The Young's modulus, longitudinal speed of sound and Debye temperature shown below for 9 crystals that contain selenium were calculated with PBE, with every run done in VASP.

| crystal | Young's modulus (GPa) | longitudinal speed of sound (km/s) | elastic Debye temperature (K) |
|---|---|---|---|
| Zn2TeSe (P4/mmm) | 73.2 | 3.9 | 249.2 |
| Al2CdSe4 (spinel) | 68.5 | 4.5 | 268.7 |
| NaInSe (P4/mmm) | 25.3 | 2.9 | 169.8 |
| AlGaSe3 (Cc) | 47.5 | 3.6 | 238.8 |
| Zn3TeSeS (P3m1) | 67.7 | 4.2 | 263.9 |
| SiSeS (I2_12_12_1) | 39.7 | 3.8 | 261.2 |
| NaBiSeS (R3m) | 55.5 | 3.5 | 224.4 |
| ScInCdSe4 (P222) | 29.4 | 3.0 | 166.6 |
| Cd4TeSe2S (P3m1) | 37.9 | 3.4 | 175.4 |

The highest Young's modulus in the table, 73.2 GPa, is found for Zn2TeSe. At the other end, NaInSe has the lowest Young's modulus, 25.3 GPa. Sorting the table by Young's modulus shows the longitudinal speed of sound mostly increasing along with it. The trend has exceptions. NaBiSeS has a higher Young's modulus than SiSeS (55.5 GPa against 39.7 GPa), yet its longitudinal speed of sound, 3.5 km/s, is lower than that of SiSeS, 3.8 km/s. The 3 crystals that contain tellurium have a mean Young's modulus of 59.6 GPa, compared with 44.3 GPa for the rest.

These results say nothing about whether each crystal can be made, and some of them exist only on paper.